### Crystals of two elements: density, maximum zone-centre phonon frequency without LO shift and mean nearest-neighbour distance

For 13 crystals of two elements, the density, maximum zone-centre phonon frequency without LO shift and mean nearest-neighbour distance given here were computed at the MACE-MPA-0 level using MACE. The mean atomic mass column follows from the formula of each crystal and is included for reference.

```
crystal         density (g/cm³)  max. phonon at Γ, no LO shift (cm⁻¹)  mean nearest-neighbour distance (Å)  mean atomic mass (u)
Sn3N4 (P6_3/m)              5.7                                 704.5                                2.047                    59
Ge11C (P3m1)                5.2                                 462.2                                2.353                    68
SnS (Pnma)                  4.8                                 280.7                                2.644                    75
CoGe (P2_13)                8.8                                 277.4                                2.390                    66
Al5Cu (P-3m1)               3.5                                 267.3                                2.711                    33
NiAs2 (Pa-3)                7.2                                 251.3                                2.393                    70
Co5Pd2 (C2/m)               9.7                                 239.9                                2.483                    73
PtRu9 (P-6m2)              13.1                                 223.0                                2.653                   110
Ga3Ru5 (Cmmm)              10.5                                 213.9                                2.621                    89
Ti5Nb (Cm)                  5.3                                 203.5                                2.800                    55
TaGa (Cmmm)                12.4                                 195.6                                2.808                   125
ZnPt (P4/mmm)              14.8                                 175.8                                2.693                   130
NaIn2 (I4/mmm)              5.2                                 131.8                                3.316                    84
```

In general, the mean nearest-neighbour distance falls as the maximum zone-centre phonon frequency without LO shift rises, though not in every case. A case that does not fit is the comparison of Al5Cu (maximum zone-centre phonon frequency without LO shift 267.3 cm⁻¹, mean nearest-neighbour distance 2.711 Å) with Ga3Ru5 (maximum zone-centre phonon frequency without LO shift 213.9 cm⁻¹, mean nearest-neighbour distance 2.621 Å), where the higher maximum zone-centre phonon frequency without LO shift is accompanied by a larger mean nearest-neighbour distance. Among the crystals listed, Sn3N4 has the highest maximum zone-centre phonon frequency without LO shift, at 704.5 cm⁻¹, while NaIn2 has the lowest, at 131.8 cm⁻¹.